Point defects in crystals that contain zirconium: outward shift of the neighbours and maximum shift of a host atom

Here are 12 point defects in crystals that contain zirconium together with their outward shift of the neighbours and maximum shift of a host atom. These values are calculated, not measured: the method is PET-MAD-S 1.6+D3(BJ), and the program is UPET.

```
crystal      crystal structure                                            defect  mean outward shift of neighbours (Å)  max. shift of a host atom (Å)
Zr2HfS6                  P-3m1               Hf-on-Zr antisite, cell of 36 atoms                                -0.018                           0.02
Zr2Sn2Se5S3                 Cm  S-on-Se antisite (site 1 of 5), cell of 24 atoms                                -0.014                           0.02
Zr2Se3S                     Cm                Se-on-S antisite, cell of 36 atoms                                 0.027                           0.03
ZrHf2Se3S3                P3m1               Hf-on-Zr antisite, cell of 36 atoms                                -0.019                           0.03
ZrSeS                     C2/m                S-on-Se antisite, cell of 36 atoms                                -0.028                           0.03
ZrHf3Se2S6                  Cm  Se-on-S antisite (site 4 of 6), cell of 24 atoms                                 0.030                           0.04
ScZrAgSe4                 Imma                      Sc vacancy, cell of 27 atoms                                 0.004                           0.12
Zr2TiSe4S2                P3m1        Se vacancy (site 2 of 4), cell of 35 atoms                                 0.130                           0.13
Mg2ZrTiS6                   R3        Mg vacancy (site 2 of 2), cell of 39 atoms                                 0.015                           0.21
Zr2SeS3                   P3m1         S vacancy (site 3 of 3), cell of 53 atoms                                 0.294                           0.29
ZrSnSe4                  P-3m1       Se vacancy (next to 3 Sn), cell of 23 atoms                                 0.047                           0.60
ZrTiPb2O6                 P4mm                      Pb vacancy, cell of 29 atoms                                 0.288                           0.73
```

As a rule, maximum shift of a host atom and outward shift of the neighbours move together in this table. A larger maximum shift of a host atom tends to come with a larger outward shift of the neighbours, though not in every case. A departure from this is found for the S-on-Se antisite in ZrSeS and the S-on-Se antisite in Zr2Sn2Se5S3. Although the maximum shift of a host atom of the S-on-Se antisite in ZrSeS is larger (0.03 Å versus 0.02 Å), its outward shift of the neighbours is smaller (-0.028 Å versus -0.014 Å). Among the crystals, 9 contain sulfur. Their maximum shift of a host atom averages 0.09 Å, and that of the other crystals averages 0.48 Å.